## Bulk modulus, elastic constant C44 and elastic constant C33 of crystals of space group R3m

Calculations with r2SCAN in the unnamed plane-wave code gave the bulk modulus, elastic constant C44 and elastic constant C33 of 17 crystals of space group R3m. The table below shows the results.

\begin{tabular}{lrrr}
\hline
crystal & bulk modulus (GPa) & C44 (GPa) & C33 (GPa) \\
\hline
MgTe & 37.4 & 12 & 62.3 \\
CdTe & 40.2 & 12 & 68.6 \\
MnInAsSe & 55.4 & 17 & 87.5 \\
TiMoN & 246.3 & 18 & 443.6 \\
Sn4Se3S5 & 42.1 & 23 & 86.3 \\
ZnSe & 65.1 & 25 & 124.7 \\
Ge4TeSe3 & 33.1 & 29 & 26.7 \\
ZnS & 78.4 & 30 & 149.7 \\
GaIn3As2P2 & 65.6 & 30 & 130.4 \\
NbRuCN & 264.3 & 34 & 308.5 \\
GaInP2 & 75.5 & 38 & 156.2 \\
Ti2InNi2P & 146.5 & 78 & 250.5 \\
GaBP2 & 112.7 & 80 & 290.9 \\
ZrNbMoC2 & 228.8 & 100 & 428.7 \\
TiVMoC2 & 244.1 & 115 & 463.7 \\
HfVMoC2 & 235.6 & 121 & 461.6 \\
ZrVWC2 & 239.5 & 128 & 462.5 \\
\hline
\end{tabular}

The 3 crystals that contain vanadium have a mean elastic constant C44 of 121 GPa. The others have a mean of 38 GPa. The table shows a tendency. The higher the elastic constant C33, the higher the elastic constant C44, in most cases. TiMoN and GaInP2 are an exception. TiMoN has the higher elastic constant C33 (443.6 GPa against 156.2 GPa). Yet its elastic constant C44 is lower, at 18 GPa against 38 GPa.